### Calculated minimum direct gaps of crystals of space group P-4m2 that contain phosphorus

For 13 crystals of space group P-4m2 that contain phosphorus, we calculated the minimum direct gaps with G0W0@PBE in VASP, and the results are collected in the table below. Prior to these calculations, all structures were relaxed with PBE. The mean atomic mass is not a calculated quantity but follows directly from the chemical formula. Not all of these crystals are necessarily accessible, since calculations of this kind do not address whether they can be made, and some exist only on paper.

```
crystal,mean atomic mass (u),minimum direct gap (eV)
Al2GaInP4,45.30,2.30
AlInP2,50.94,2.27
AlGa3P4,45.01,2.16
Al2AsP,39.96,2.11
AlGaIn2P4,56.28,1.78
Ga2AsP,61.34,1.54
Al3GaSb2P2,57.02,1.38
Al2SbP,51.67,1.24
Ga2PN,46.11,1.08
GaIn3P4,67.26,1.06
Ga4P3N,48.23,1.04
Al2Ga4Sb3P3,65.92,0.85
Ga2SbP,73.05,0.73
```

Crystals with a larger minimum direct gap tend to have a lower mean atomic mass. One departure from this trend involves Ga2AsP and Ga4P3N: although the minimum direct gap of Ga2AsP is larger (1.54 eV versus 1.04 eV), its mean atomic mass, 61.34 u, is higher than that of Ga4P3N, 48.23 u. Among the crystals listed, the largest minimum direct gap is found for Al2GaInP4, at 2.30 eV, while Ga2SbP has the smallest, at 0.73 eV.